Below are 9 films with (110) faces that contain cobalt with their work function and net spin moment per atom, each calculated with r2SCAN using the unnamed plane-wave code. The structures were relaxed beforehand with PBE.

| crystal | crystal structure | film | work function (eV) | net moment per atom (μB) |
|---|---|---|---|---|
| CoAu(110) | P4/mmm | 3.9 Å | 4.881 | 1.1 |
| FeCo3B2(110) | Fmm2 | 5.5 Å | 4.458 | 1.1 |
| Co2Cu(110) | – | 8 Å, Cu at the surface | 4.422 | 1.2 |
| CoPt(110) | P4/mmm | 9.5 Å | 5.016 | 1.3 |
| Fe3CoB2(110) | Fmm2 | 3.6 Å | 4.149 | 1.5 |
| Co(110) | fcc | 5.0 Å | 4.500 | 1.9 |
| MnCo2Pd(110) | P4mm | 7.8 Å | 4.467 | 2.1 |
| Fe2Co3Ru(110) | – | 12 Å, Ru at the surface | 4.820 | 2.2 |
| MnFe2Co3(110) | – | 12 Å, Mn at the surface | 4.656 | 2.5 |

No clear trend links net spin moment per atom and work function across these crystals.